Computed maximum atomic spin moment and density of states near the Fermi level of point defects in crystals that contain iron

The table lists the maximum atomic spin moment and density of states near the Fermi level of 8 point defects in crystals that contain iron, calculated at the LDA level with CP2K. The geometries used here were obtained from an earlier relaxation with PBEsol.

| crystal | crystal structure | defect | max. spin moment of an atom (μB) | DOS within 0.4 eV of the Fermi level (states/eV per atom) |
|---|---|---|---|---|
| YFe3 | R-3m | 3.7% Co | 2.271 | 1.0 |
| FeBi2 | I4/mcm | Cd-doped, cell of 24 atoms | 2.658 | 0.9 |
| MnFeNi6 | Fm-3m | Zn-doped, cell of 32 atoms | 3.288 | 0.9 |
| Fe11Si5 | Pm-3m | Sb-doped, cell of 32 atoms | 2.745 | 0.8 |
| Fe3Ge | P6_3/mmc | Ni-doped, cell of 24 atoms | 2.258 | 0.8 |
| FeNi3 | Cu3Au type | 25% Zn | 2.899 | 0.8 |
| Fe9Co7 | Pm-3m | 11.1% Mn | 2.809 | 0.7 |
| FeCoB2 | Amm2 | 25% Ni, +2% biaxial strain in the (100) plane | 1.109 | 0.6 |

The density of states near the Fermi level ranges from 0.6 states/eV per atom for FeCoB2 with 25% Ni to 1.0 states/eV per atom for YFe3 with 3.7% Co. A comparison of the maximum atomic spin moment with the density of states near the Fermi level yields no discernible pattern across this set.